Table: minimum direct gaps of crystals that contain lead

The following table covers 8 crystals that contain lead. It shows their calculated minimum direct gaps, obtained with LDA in GPAW 26.7.0. Before these calculations, each structure had been relaxed with r2SCAN. The mean atomic mass is not a calculated result. It follows directly from the formula of each crystal.

| crystal | structure | minimum direct gap (eV) | mean atomic mass (u) |
|---|---|---|---|
| Pb3IF5 | Cmc2_1 | 3.41 | 93.72 |
| HfAl2PbO6 | P4/mmm | 2.95 | 53.56 |
| HfPbO3 | P6_3/mmc | 2.89 | 86.74 |
| ZrAl2PbO6 | P4/mmm | 2.62 | 44.84 |
| Ti2SnPbO6 | P4mm | 2.11 | 51.76 |
| Cs2CdPbBr6 | P4/mmm | 1.86 | 106.49 |
| TiAl2PbO6 | P4/mmm | 0.98 | 40.50 |
| Pb2SeS | Pmn2_1 | 0.26 | 131.36 |

Put the minimum direct gap column next to the mean atomic mass column and no pattern appears. In this set there is no clear link between them. In TiAl2PbO6 0.98 eV, ZrAl2PbO6 2.62 eV, HfAl2PbO6 2.95 eV, a single element is swapped for the next member of its group. With each swap the minimum direct gap goes up. The largest minimum direct gap in this set belongs to Pb3IF5, and the smallest minimum direct gap belongs to Pb2SeS. Their values are 3.41 eV and 0.26 eV.